**Computed lattice parameter a and density, crystals of space group Fmm2 that contain arsenic**

Here we list 13 crystals of space group Fmm2 that contain arsenic together with their lattice parameter a and density. The values are results of PET-OMat-S calculations that we run in UPET. We take the mean atomic mass from the formula, not from the calculations.

| crystal | mean atomic mass (u) | a (Å) | density (g/cm³) |
|---|---|---|---|
| AlGaAsP | 51 | 7.9508 | 3.787 |
| Al3GaAs2N2 | 41 | 7.1002 | 4.179 |
| Al2Ga2SbAs3 | 67 | 8.2951 | 4.451 |
| Ga2In2AsP3 | 67 | 8.1582 | 4.590 |
| AlIn3As2P2 | 73 | 8.4026 | 4.598 |
| Al2In2SbAs3 | 79 | 8.5569 | 4.679 |
| Al2Ga2AsN3 | 39 | 6.7860 | 4.715 |
| AlGaIn2As4 | 78 | 8.4288 | 4.909 |
| In8Sb7As | 115 | 9.3136 | 5.377 |
| Li2Ag2Sn2Sb3As | 91 | 9.2690 | 5.545 |
| Ga3InAs2N2 | 63 | 7.3345 | 5.700 |
| GaIn3As2N2 | 74 | 7.6376 | 5.920 |
| Al2Ga2Bi3As | 112 | 8.8785 | 6.020 |

Most crystals that have a larger lattice parameter a also show a higher mean atomic mass. The tendency does not hold for Al2Ga2SbAs3 and GaIn3As2N2. With 8.2951 Å against 7.6376 Å, Al2Ga2SbAs3 has the larger lattice parameter a, yet its mean atomic mass (67 u) is lower than that of GaIn3As2N2 (74 u).